This entry covers 6 point defects in crystals that contain sulfur. Their maximum atomic spin moment and gap between filled and empty levels were calculated with HSE06, using VASP. The crystal structures had been relaxed with r2SCAN+rVV10 before these calculations.

```
crystal	crystal structure	defect	max. spin moment of an atom (μB)	gap between filled and empty levels (eV)
HfS2	CdI2 type	Ru-doped, cell of 27 atoms	1.538	0.579
Sb2S3	Pnma	Ni-doped, cell of 40 atoms	0.899	0.605
ZrS2	CdI2 type	Ge-doped, cell of 27 atoms	0.588	0.000
ZrPtTeS3	P3m1	V-doped, cell of 24 atoms	1.738	0.000
SnPS3	R-3	Ga-doped, cell of 30 atoms	0.323	0.454
SnS2	CdI2 type	Ru-doped, cell of 27 atoms	1.465	0.323
```

In this set, the maximum atomic spin moment does not follow the gap between filled and empty levels in any clear way.